## Bulk modulus, longitudinal speed of sound and formation energy computed for crystals of space group I4/mmm

Values of bulk modulus, longitudinal speed of sound and formation energy for 10 crystals of space group I4/mmm follow. They were calculated with PET-OMAD-S in UPET 0.3.1. Mean atomic masses follow from the formulas, not from the calculations.

```
crystal    bulk modulus (GPa)  mean atomic mass (u)  longitudinal speed of sound (km/s)  formation energy (eV/atom)
SrAg2Si2                   78                 71.91                                 4.7                     -0.3497
Ti2Nb2C3N                 267                 41.45                                 8.6                     -1.0100
Al2Pd3                    159                 74.64                                 4.8                     -0.8465
Al2Ru                     167                 51.68                                 7.0                     -0.6569
ZrPd2Si2                  167                 72.05                                 5.7                     -0.8828
Hf2Au                     131                184.65                                 3.5                     -0.4512
Al2Cu                      96                 39.17                                 5.1                     -0.1064
Cd3SnTe4                   50                120.79                                 3.3                     -0.2811
La3Te2S                    61                117.33                                 3.6                     -1.5951
Sc2Al5Rh                  103                 40.97                                 6.9                     -0.5610
```

Crystals with a higher longitudinal speed of sound mostly have a lower mean atomic mass. Compared with Al2Cu, Al2Ru has the higher longitudinal speed of sound (7.0 km/s against 5.1 km/s), yet its mean atomic mass of 51.68 u is higher than the 39.17 u of Al2Cu. Of all entries, Ti2Nb2C3N has the highest longitudinal speed of sound and Cd3SnTe4 the lowest longitudinal speed of sound, at 8.6 km/s and 3.3 km/s.